This table gathers the Young's modulus, bulk modulus and volume per atom of 16 crystals that contain silicon, all computed at the MACE-MPA-0 level with MACE 0.3.16.

```
crystal	structure	Young's modulus (GPa)	bulk modulus (GPa)	volume per atom (Å³)
ZrNbSiGe	Pmmm	147.3	139	17.45
TiNbSi4	F222	299.5	183	14.50
Si5PbC6	P3m1	296.2	205	11.79
Pd5Si3Ge2	C2/m	43.8	78	16.07
Ni4Ru4Si5Ge3	Pm	209.9	166	13.58
TiSi3C4	P-4m2	232.6	181	11.22
HfSi2GeO8	Immm	351.5	237	9.55
La4MnFe3Si4	P-4m2	69.9	49	19.81
ZrTi2Si3O12	P1	27.5	17	16.75
ErFeNiSi2	I-4m2	190.7	134	14.81
Ni7PtSi6Ge2	Pm	179.2	158	12.91
ZrHfSiSnO8	Pmm2	154.9	195	12.45
YAlFe3Si	P6_3/mmc	200.5	123	14.69
Mg4SiGeSn2O12	R3	258.3	182	10.39
Si2Ge3Pb	C222	60.6	54	24.49
Ta3Si4Ge2	C2	350.7	223	14.96
```

Of all the entries, HfSi2GeO8 shows the highest bulk modulus and ZrTi2Si3O12 the lowest: 237 GPa against 17 GPa. Broadly speaking, bulk modulus and Young's modulus increase together in this table.

The tendency does not hold everywhere. For ZrHfSiSnO8, the bulk modulus is 195 GPa, above the 166 GPa of Ni4Ru4Si5Ge3, but the Young's modulus of ZrHfSiSnO8, 154.9 GPa, is lower than that of Ni4Ru4Si5Ge3, 209.9 GPa. One more counterexample is found in ZrNbSiGe and YAlFe3Si. Even though ZrNbSiGe has the higher bulk modulus of the two (139 GPa versus 123 GPa), the Young's modulus of ZrNbSiGe is lower, at 147.3 GPa compared with 200.5 GPa.